# Crystals that contain phosphorus: calculated estimated Vickers hardness, bulk modulus and mean nearest-neighbour distance

I ran LAK calculations in VASP 6.6.1 for 12 crystals that contain phosphorus, and the table gives the estimated Vickers hardness, bulk modulus and mean nearest-neighbour distance that came out of them.

```
crystal      structure  estimated Vickers hardness (GPa)  bulk modulus (GPa)  mean nearest-neighbour distance (Å)
GaAlP2           P-4m2                              8.97               89.13                               2.3813
GaP           wurtzite                             10.35               96.87                               2.3895
AlP        zinc blende                              8.55               90.46                               2.3805
GaP        zinc blende                              8.45               79.88                               2.3893
Al2InAsP2         P3m1                              6.89               76.15                               2.4495
Al4As3P           Pmm2                              7.56               77.36                               2.4347
Al4AsP3          P-43m                              8.17               85.96                               2.3981
InP        zinc blende                              5.49               67.73                               2.5880
Al3As2P          I-4m2                              7.65               77.66                               2.4377
BP         zinc blende                             27.46              167.92                               1.9722
InP           wurtzite                              4.37               66.28                               2.5880
Al4As3P          P-43m                              7.60               77.85                               2.4334
```

On the whole, the bulk modulus is higher where the estimated Vickers hardness is higher, though not in every case. The tendency does not hold for GaAlP2 and AlP. The estimated Vickers hardness of GaAlP2 is 8.97 GPa and that of AlP is 8.55 GPa, but the bulk modulus of GaAlP2, 89.13 GPa, is lower than the 90.46 GPa of AlP. Of all the crystals here, BP has the highest estimated Vickers hardness (27.46 GPa), while InP (wurtzite) has the lowest (4.37 GPa). The series BP 27.46 GPa, AlP 8.55 GPa, GaP (zinc blende) 8.45 GPa, InP (zinc blende) 5.49 GPa differs in a single element, taken from successive rows of one group, and the estimated Vickers hardness shrinks from each member to the next.